### Results for crystals of two elements: c-axis Drude plasma energy and mean nearest-neighbour distance

Listed below are the c-axis Drude plasma energy and mean nearest-neighbour distance of 9 crystals of two elements, as calculated with PBE in VASP.

\begin{tabular}{lrr}
\hline
crystal & c-axis Drude plasma energy (eV) & mean nearest-neighbour distance (Å) \\
\hline
CoCu (P3m1) & 5.5 & 2.47 \\
VAs (NiAs type) & 2.8 & 2.50 \\
AlNi (CsCl type) & 7.1 & 2.51 \\
TaAs (P-62m) & 2.4 & 2.54 \\
NbNi3 (I4/mmm) & 3.3 & 2.57 \\
CuPd (P4/mmm) & 5.2 & 2.60 \\
LuAu2 (I4/mmm) & 5.2 & 2.97 \\
BaAu2 (P6/mmm) & 3.2 & 3.05 \\
In3Sn (I4/mmm) & 9.3 & 3.39 \\
\hline
\end{tabular}

For these crystals, the mean nearest-neighbour distance and the c-axis Drude plasma energy appear to be unrelated. VAs has a mean nearest-neighbour distance of 2.50 Å and AlNi one of 2.51 Å, nearly the same. The c-axis Drude plasma energy, however, comes out as 2.8 eV for VAs and 7.1 eV for AlNi.